# Formation energy, density and lattice parameter a of crystals of space group I4/mmm that contain tellurium

This table lists the formation energy, density and lattice parameter a of 7 crystals of space group I4/mmm that contain tellurium, calculated with SevenNet-0 in SevenNet 0.13.0.

| crystal | formation energy (eV/atom) | density (g/cm³) | a (Å) |
|---|---|---|---|
| Sc2TeO2 | −2.787 | 4.997 | 3.741 |
| Sn3Te2Se | −0.353 | 6.095 | 4.459 |
| Ge2SnTe3 | −0.164 | 6.176 | 4.338 |
| Cd3Te2Se | −0.359 | 6.758 | 4.251 |
| AgTe2Se | −0.053 | 6.830 | 5.763 |
| Pb3Te2Se | −0.476 | 7.850 | 4.575 |
| ThSiTe | −0.920 | 8.021 | 4.166 |

Within the table, the lattice parameter a is largest for AgTe2Se, at 5.763 Å, and smallest for Sc2TeO2, at 3.741 Å. Across the table, the lattice parameter a mostly rises with the formation energy, though not in every case. Ge2SnTe3 and Pb3Te2Se run against the tendency: with a formation energy of −0.164 eV/atom against −0.476 eV/atom, Ge2SnTe3 has the higher formation energy, whereas its lattice parameter a, 4.338 Å against 4.575 Å, is smaller. Of the crystals listed, 4 contain selenium. Their mean lattice parameter a is 4.762 Å, against 4.082 Å for the remainder.